The table below lists the change in volume per atom and distance to the site's neighbours of 14 point defects in crystals that contain phosphorus, as calculated with r2SCAN in VASP.

```
crystal     crystal structure                      defect  change in volume (%)  mean distance to neighbours (Å)
Ga2In2As3P                R3m  Sn-doped, cell of 32 atoms                   1.0                           2.5988
AlInAsP                   R3m                      25% Sn                   1.7                           2.7222
CsPH2O4                  P2_1                      25% Sn                   8.1                           1.9517
Ga2InBP4                 Pmm2                      25% Zn                  −0.9                           2.3128
InPd5P                 P4/mmm                      25% As                   1.1                           2.4836
RbPb2PBr2               P-6m2                    12.5% Se                  −0.4                           3.2501
Al5B2P7                  Imm2  In-doped, cell of 28 atoms                   1.6                           2.4910
AlIn3As2P2               Pmm2  Si-doped, cell of 32 atoms                   0.5                           2.5518
TiMoP2                   Imm2   S-doped, cell of 36 atoms                   0.0                           2.4898
WMoAs2P2                   Cm                    12.5% Te                   2.1                           2.6448
Y2PCl3                 P4/mmm   S-doped, cell of 24 atoms                  −0.7                           2.8152
NbP                    I4_1md                    5.56% Se                   0.6                           2.5942
In5As2P3                   Cm                      25% Si                  −0.3                           2.5831
AlP                  wurtzite  Si-doped, cell of 36 atoms                   0.8                           2.4303
```

Of the crystals in the table, CsPH2O4 with 25% Sn had the largest change in volume per atom, at 8.1 %, and Ga2InBP4 with 25% Zn the smallest, at −0.9 %. The values did not reveal any clear connection between the change in volume per atom and the distance to the site's neighbours.